# Calculated density and volume per atom of crystals that contain selenium

The table that follows gathers 11 crystals that contain selenium together with their density and volume per atom. The values are not measured but calculated, with PBEsol as implemented in VASP 6.6.1.

| crystal | structure | density (g/cm³) | volume per atom (Å³) |
|---|---|---|---|
| Na4Mg2SeS3 | Pmm2 | 2.073 | 25.3 |
| Zn5Se2S3 | Cm | 4.711 | 20.5 |
| Al2HgSe2 | R-3m | 5.125 | 26.7 |
| VAl4HgSe8 | F-43m | 5.320 | 22.1 |
| GaInTeSe | P3m1 | 5.396 | 30.1 |
| CdAg2GeSe4 | I-42m | 5.778 | 25.7 |
| CdCu2SnSe4 | I-42m | 5.810 | 24.1 |
| KAg3Se2 | C2/m | 6.245 | 23.1 |
| BiSbTe2Se2 | Cm | 6.419 | 32.1 |
| FeCo8Se4S4 | I4/mmm | 6.665 | 14.2 |
| Hg5Te4Se | Imm2 | 7.913 | 33.4 |

I can see no clear relation between density and volume per atom in this table. Dividing the mean atomic mass, in u, by the volume per atom, in Å³, and multiplying by 1.6605 yields the density in g/cm³. The largest volume per atom in the table belongs to Hg5Te4Se and the smallest to FeCo8Se4S4.